# Mean nearest-neighbour distance and work function for a set of films with (001) faces

Below are the mean nearest-neighbour distance and work function of 19 films with (001) faces. The values are results of PBE calculations carried out with GPAW 26.7.0.

| crystal | crystal structure | film | mean nearest-neighbour distance (Å) | work function (eV) |
|---|---|---|---|---|
| Ta4C5(001) | I4/m | 8.8 Å | 2.127 | 4.533 |
| IrW(001) | Pmma | 9.7 Å | 2.708 | 5.103 |
| NiB(001) | Cmcm | 7.5 Å | 1.936 | 5.127 |
| Sc3Zn2Ag4(001) | – | 14 Å, Zn at the surface | 2.914 | 4.457 |
| Mo(001) | – | 8 Å, Mo at the surface | 2.659 | 3.942 |
| Ta(001) | bcc | 5.0 Å | 2.756 | 3.713 |
| PdSe2(001) | Pa-3 | 12.5 Å | 2.479 | 4.931 |
| ZrTiC2(001) | – | 9 Å, Ti at the surface | 2.173 | 4.642 |
| Ta2VC3(001) | Immm | 14.0 Å | 2.143 | 4.013 |
| AgAuPd(001) | – | 9 Å, Au at the surface | 2.820 | 5.022 |
| SiC(001) | rock salt | 16.2 Å | 2.020 | 4.597 |
| Cu2Au2SiSn(001) | – | 13 Å, Si at the surface | 2.636 | 4.757 |
| Ag(001) | fcc | 12.4 Å | 2.912 | 4.240 |
| Ga2Co(001) | P4/mmm | 17.1 Å | 2.506 | 4.139 |
| Te(001) | Pm-3m | 12.8 Å | 3.107 | 4.718 |
| Nb3V2C5(001) | – | 11 Å, V at the surface | 2.110 | 4.359 |
| V2Cl(001) | C222 | 23.0 Å | 2.400 | 4.524 |
| Ag2Pd(001) | Immm | 13.0 Å | 2.831 | 4.330 |
| PdSi(001) | Pnma | 12.4 Å | 2.448 | 4.601 |

The values show no clear connection between work function and mean nearest-neighbour distance. The work function of Nb3V2C5(001) is 4.359 eV and that of Ag2Pd(001) is 4.330 eV, almost equal. Their mean nearest-neighbour distances differ clearly, 2.110 Å against 2.831 Å. Of all crystals in the table, Te(001) has the largest mean nearest-neighbour distance, at 3.107 Å. NiB(001) has the smallest, at 1.936 Å.